Calculated band gap and effective electron mass of crystals that contain lead

For 10 crystals that contain lead we calculated the band gap and effective electron mass with r2SCAN+rVV10 in the unnamed plane-wave code, and the results are in the table below. These calculations start from structures that had already been relaxed with PBEsol. The mean atomic mass column is taken from the formula rather than from the calculations.

| crystal | structure | band gap (eV) | mean atomic mass (u) | electron mass (mₑ) |
|---|---|---|---|---|
| Pb8Te4SeS3 | R-3m | 0.716 | 146.45 | 0.15 |
| Pb8Te4Se3S | R-3m | 0.672 | 152.31 | 0.15 |
| ZnHgPb2S4 | Cm | 0.904 | 101.08 | 0.27 |
| Ge2PbTe2Se | P1 | 0.777 | 114.44 | 0.28 |
| Si3GePbC5 | R3m | 0.375 | 42.41 | 0.33 |
| Si2Ge2PbC5 | R3m | 0.360 | 46.87 | 0.33 |
| Ge4PbC5 | R3m | 0.932 | 55.78 | 0.34 |
| HfSi4PbN8 | Pm | 1.324 | 43.58 | 0.49 |
| CdPbTe2 | Cm | 1.099 | 143.70 | 0.86 |
| Zr2TiPb3O9 | Amm2 | 3.047 | 66.39 | 1.29 |

On the whole, the effective electron mass and the band gap go up together: a larger effective electron mass tends to come with a larger band gap. The trend breaks for Si2Ge2PbC5 and Pb8Te4SeS3. Si2Ge2PbC5 has an effective electron mass of 0.33 mₑ and Pb8Te4SeS3 one of 0.15 mₑ, yet the band gap is 0.360 eV for Si2Ge2PbC5 and 0.716 eV for Pb8Te4SeS3, so smaller for Si2Ge2PbC5. Crystals that contain sulfur (3 of them) have a mean effective electron mass of 0.19 mₑ, compared with 0.56 mₑ for the others.